The following data cover 14 crystals that contain sulfur. For each crystal they give the volume per atom and maximum zone-centre phonon frequency without LO shift, calculated with SevenNet-0 in SevenNet.

```
crystal             volume per atom (Å³)  max. phonon at Γ, no LO shift (cm⁻¹)
ZnHgTeS (R3m)                      28.21                                251.74
Hg6SeS5 (P3m1)                     27.74                                258.35
In2SeS (Pmn2_1)                    26.91                                263.76
CsLiSO (P3m1)                      26.68                                834.18
Ca2CeWS6 (P4/mmm)                  25.35                                381.74
PtSnS4 (Imma)                      23.22                                329.08
MgS (wurtzite)                     23.10                                308.86
Zr3HfS8 (P-42m)                    20.64                                337.51
Zr2HfS6 (P-3m1)                    20.39                                268.59
ScAlGaInS6 (R3)                    20.02                                339.92
Na2Mg3P2S (P4/mmm)                 19.28                                377.89
BaSO4 (Cmcm)                       17.65                               1038.33
Ni2CuS4 (spinel)                   15.52                                450.05
NaH6SO6F (R3)                       8.39                               3462.49
```

Where the maximum zone-centre phonon frequency without LO shift is higher, the volume per atom is usually smaller. CsLiSO runs against this tendency when compared with Zr2HfS6. Its maximum zone-centre phonon frequency without LO shift is higher, with 834.18 cm⁻¹ as opposed to 268.59 cm⁻¹. Its volume per atom, however, is larger, with 26.68 Å³ as opposed to 20.39 Å³. Ca2CeWS6 likewise breaks the pattern relative to Zr3HfS8. It has the higher maximum zone-centre phonon frequency without LO shift of the two, 381.74 cm⁻¹ compared with 337.51 cm⁻¹. Its volume per atom is nonetheless larger, 25.35 Å³ compared with 20.64 Å³.